**A computational survey of band gap and electron affinity in films that contain oxygen**

We report the band gap and electron affinity of 9 films that contain oxygen. All values were obtained from PBE+D4 calculations performed with CP2K.

```
crystal	crystal structure	film	band gap (eV)	electron affinity (eV)
Bi2TeO2(101)	I4/mmm	11.5 Å	0.53	3.489
ZnO(10-10)	–	8 Å, O at the surface	1.00	4.888
Bi2SeO2(101)	I4/mmm	11.2 Å	1.37	3.271
SiO2(001)	rutile	4.0 Å	1.99	5.140
Li2In2S3O(11-20)	–	8 Å, O at the surface	2.28	3.513
MgO(11-20)	P6_3/mmc	5.2 Å	2.86	2.280
KBrO3(11-20)	R3m	8.9 Å	3.79	2.691
CaSO4(110)	F-43m	9.0 Å	3.92	2.633
Al2O3(0001)	R-3c	8.7 Å	5.04	1.570
```

In general, the electron affinity is smaller where the band gap is larger, although the relation is not strict. This tendency is not without exceptions. Although SiO2(001) has the larger band gap (1.99 eV against 0.53 eV for Bi2TeO2(101)), its electron affinity of 5.140 eV is larger than that of Bi2TeO2(101), 3.489 eV. Among the crystals considered, Al2O3(0001) has the largest band gap (5.04 eV), while Bi2TeO2(101) has the smallest (0.53 eV).